Here are 8 crystals that contain germanium. The columns show minimum direct gaps. These are calculated values. The method is AM05, and the program is SIESTA. The crystal structures were relaxed beforehand with PBE. The atomic mass column needs no calculation. The formula fixes it.

| crystal | structure | minimum direct gap (eV) | mean atomic mass (u) |
|---|---|---|---|
| MgGeO3 | R-3 | 3.7 | 28.99 |
| Si2GeN4 | Pm | 3.7 | 26.40 |
| NbInGe2O6 | Amm2 | 2.6 | 44.90 |
| Mg2ZnGeO4 | P4mm | 1.7 | 31.33 |
| Si9Ge | R3m | 1.3 | 32.54 |
| Cs2GePbI6 | P4/mmm | 0.8 | 130.71 |
| Ge2Sn2Te3Se | Cm | 0.5 | 105.56 |
| Si2Ge | C2/c | 0.4 | 42.93 |

The mean atomic mass and the minimum direct gap tend to move in opposite directions. A higher mean atomic mass usually comes with a smaller minimum direct gap. Not every pair fits. NbInGe2O6 has the higher mean atomic mass, 44.90 u compared with 32.54 u for Si9Ge. Its minimum direct gap, 2.6 eV, is larger than the 1.3 eV of Si9Ge.